## Table of outward shift of the neighbours and defect formation energy for point defects in crystals that contain niobium

For 10 point defects in crystals that contain niobium, the outward shift of the neighbours and defect formation energy were calculated with PBEsol using VASP. The values are given below.

```
crystal     crystal structure                                             defect  mean outward shift of neighbours (Å)  defect formation energy (eV)
Nb3Ir                   Pm-3n                Ir-on-Nb antisite, cell of 32 atoms                                 −0.01                          1.71
Nb2MoN3                 P-6m2                Nb-on-Mo antisite, cell of 24 atoms                                  0.01                         −2.10
Nb2AlC               P6_3/mmc                 Al-on-C antisite, cell of 32 atoms                                  0.18                          6.04
TaNb7N8                  Fmm2          N vacancy (site 3 of 3), cell of 31 atoms                                  0.01                          4.86
HfTaNbC3                 Imm2          C vacancy (site 3 of 3), cell of 29 atoms                                  0.09                          0.66
Sr3TiNb2O9              P-3m1  Nb-on-Sr antisite (site 1 of 2), cell of 30 atoms                                  0.01                          6.36
HfNb3C4                  R-3m         C vacancy (next to 6 Nb), cell of 31 atoms                                  0.06                          0.24
Ti3NbAl2C2               P3m1         Ti vacancy (site 2 of 3), cell of 31 atoms                                  0.08                          5.98
RbNbO3                   Amm2                       Rb vacancy, cell of 29 atoms                                  0.01                          4.42
Ba2ZrNbO6              P4/mmm                       Ba vacancy, cell of 29 atoms                                  0.08                          3.04
```

In this set of crystals, defect formation energy and outward shift of the neighbours do not appear to be related in any clear way. When only the 4 crystals that contain carbon are considered, the mean outward shift of the neighbours is 0.10 Å. The rest average 0.02 Å.

The largest outward shift of the neighbours in the table is found for the Al-on-C antisite in Nb2AlC (0.18 Å), and the smallest outward shift of the neighbours for the Ir-on-Nb antisite in Nb3Ir (−0.01 Å). A pair with nearly identical defect formation energy is the Al-on-C antisite in Nb2AlC and the Ti vacancy in Ti3NbAl2C2, at 6.04 eV and 5.98 eV. Their values of outward shift of the neighbours, 0.18 Å and 0.08 Å, are quite different. All defects are taken as neutral, with energies given relative to the pure elements as the source and sink of atoms.